### Density of states near the Fermi level and maximum atomic spin moment calculated for point defects in crystals that contain cobalt

The table below lists the density of states near the Fermi level and maximum atomic spin moment of 8 point defects in crystals that contain cobalt. All values were calculated with r2SCAN+rVV10 in VASP. The structures were not relaxed in these calculations. They had already been relaxed with PBEsol.

```
crystal     crystal structure                                      defect  DOS within 0.4 eV of the Fermi level (states/eV per atom)  max. spin moment of an atom (μB)
TiCo2Sn               Heusler         Sn-on-Co antisite, cell of 32 atoms                                                        0.2                               1.3
TaCo2             cubic Laves                  Pt-doped, cell of 24 atoms                                                        1.1                               1.5
Ti2Al3Co                 Pmm2                                    16.7% Ga                                                        0.6                               1.6
Co3S4                   Fd-3m                                    16.7% Al                                                        0.3                               1.8
AlFe3Co2               P4/mmm  Fe vacancy (8-fold site), cell of 23 atoms                                                        0.6                               2.9
FeCo2Ni4Pt              P-4m2         Co-on-Fe antisite, cell of 32 atoms                                                        0.8                               3.0
Mn2CoGe                 F-43m         Mn-on-Ge antisite, cell of 32 atoms                                                        0.8                               3.2
FeCoNiPt                 Pmmm                                      25% Cu                                                        0.5                               3.2
```

The 3 crystals that contain iron have a mean maximum atomic spin moment of 3.0 μB. For the others, a mean of 1.9 μB is found. A clear link between density of states near the Fermi level and maximum atomic spin moment is not apparent in this set of crystals.